For 12 crystals that contain sulfur I calculated the effective hole mass and effective electron mass with PBEsol+D3(BJ), using GPAW. The results are in the table below. Structure relaxation was done earlier with r2SCAN+D3(BJ), and I kept those structures here. The mean atomic mass is not a calculated result. It follows from the formula. These calculations say nothing about whether every crystal listed here can actually be made, and some are known only on paper.

```
crystal      structure  hole mass (mₑ)  electron mass (mₑ)  mean atomic mass (u)
GaIn3S4           P3m1             0.3               0.151                    68
Ga4Se3S             Cm             0.3               0.140                    68
In4Se3S           P3m1             0.2               0.088                    91
Al8Te2Se3S3         Cm             0.7               0.447                    50
AgBiSCl2          Cmcm             0.8               0.341                    84
In4Se3S          P-3m1             0.1               0.086                    91
SiSeS             P3m1             0.5               0.348                    46
Sn3Se4S2          P3m1             0.6               0.343                    82
GaInS2          P6_3mc             0.3               0.163                    62
Ga4Se3S           P3m1             0.3               0.143                    68
In8Te2Se3S3         Cm             0.2               0.088                    94
SnS2         CdI2 type             1.1               0.413                    61
```

Crystals with a larger effective hole mass mostly have a larger effective electron mass as well, though not in every case. One case against the trend: for AgBiSCl2 the effective hole mass is 0.8 mₑ and the effective electron mass is 0.341 mₑ, for SiSeS the effective hole mass is 0.5 mₑ and the effective electron mass is 0.348 mₑ. The larger effective hole mass here comes with the smaller effective electron mass. Effective electron mass ranges from 0.086 mₑ for In4Se3S (P-3m1) up to 0.447 mₑ for Al8Te2Se3S3.